Density, mean nearest-neighbour distance and density of states near the Fermi level of crystals of three elements: calculated values

The following table holds the density, mean nearest-neighbour distance and density of states near the Fermi level of 10 crystals of three elements. The values come from calculations in VASP 6.6.1 with rev-vdW-DF2. The calculations do not determine the mean atomic mass, which the formula gives.

| crystal | density (g/cm³) | mean nearest-neighbour distance (Å) | mean atomic mass (u) | DOS within 0.2 eV of the Fermi level (states/eV per atom) |
|---|---|---|---|---|
| Si3PbC (C2/m) | 5.447 | 2.110 | 60.69 | 0.22 |
| Si3SnC2 (P3m1) | 4.195 | 2.035 | 37.83 | 0.26 |
| In2GeTe4 (R-3m) | 6.399 | 2.932 | 116.10 | 0.29 |
| Ga2Pb2Te5 (P-3m1) | 7.343 | 3.011 | 132.43 | 0.41 |
| GeSnTe2 (P4mm) | 6.212 | 2.987 | 111.63 | 0.44 |
| HgTe2C (R3m) | 8.073 | 2.413 | 116.95 | 0.52 |
| WMoN2 (Pmm2) | 12.538 | 2.173 | 76.95 | 0.53 |
| CoNiI4 (C2/m) | 6.251 | 2.660 | 104.20 | 0.76 |
| CrRuCl6 (R3) | 3.529 | 2.344 | 45.72 | 0.80 |
| Fe3CoTe4 (P-4m2) | 7.191 | 2.528 | 92.11 | 0.83 |

In this set, the density of states near the Fermi level does not follow the density in any clear way.